# Computed work function and density of states near the Fermi level of films with (110) faces

This table covers 13 films with (110) faces. The columns give work function and density of states near the Fermi level, calculated with r2SCAN using GPAW 26.7.0. The geometries used here were relaxed with PBEsol first.

```
crystal	crystal structure	film	work function (eV)	DOS within 0.2 eV of the Fermi level (states/eV per atom)
Mo(110)	bcc	6.6 Å	4.712	0.902
AlNiCuRh(110)	Pmm2	8.6 Å	4.927	0.809
W(110)	bcc	11.2 Å	4.826	0.627
HfOs(110)	CsCl type	11.4 Å	4.609	0.550
AlCo(110)	CsCl type	12.0 Å	4.923	0.459
Al(110)	fcc	5.6 Å	4.147	0.421
CoNiSi2(110)	Pmc2_1	8.2 Å	4.529	0.382
In4Cu(110)	Ccce	10.9 Å	4.209	0.363
AlPt5Si4(110)	–	8 Å, Al at the surface	4.450	0.357
NbC(110)	zinc blende	8.5 Å	3.962	0.334
HfTiCN(110)	P4/mmm	4.5 Å	2.627	0.310
LiPd(110)	CsCl type	10.4 Å	3.911	0.307
Li2GaAu(110)	F-43m	8.7 Å	3.916	0.268
```

As a tendency, a higher density of states near the Fermi level goes with a larger work function. Mo(110) and AlCo(110) go against the tendency. The density of states near the Fermi level is higher for Mo(110), at 0.902 states/eV per atom against 0.459 states/eV per atom. Its work function is still smaller, at 4.712 eV against 4.923 eV. For the density of states near the Fermi level, Li2GaAu(110) marks the low end of the table and Mo(110) the high end.